Calculated volume per atom and elastic constant C44 of crystals that contain aluminium

The table lists the volume per atom and elastic constant C44 of 6 crystals that contain aluminium, calculated with r2SCAN+D3(BJ) in VASP.

| crystal | volume per atom (Å³) | C44 (GPa) |
|---|---|---|
| AlIn3N4 (P-43m) | 14.02 | 101 |
| AlP (zinc blende) | 20.23 | 68 |
| AlP (Pa-3) | 18.58 | 61 |
| Al2Au (antifluorite) | 17.79 | 59 |
| Ga3AlN4 (P-43m) | 11.08 | 172 |
| AlSb (wurtzite) | 29.13 | 25 |

There is a general tendency for the elastic constant C44 to be lower in crystals where the volume per atom is larger. AlP (zinc blende) and Al2Au break the pattern. AlP (zinc blende) has the larger volume per atom, 20.23 Å³ to 17.79 Å³, but its elastic constant C44 is higher, 68 GPa to 59 GPa. The volume per atom is largest for AlSb and smallest for Ga3AlN4, with values of 29.13 Å³ and 11.08 Å³.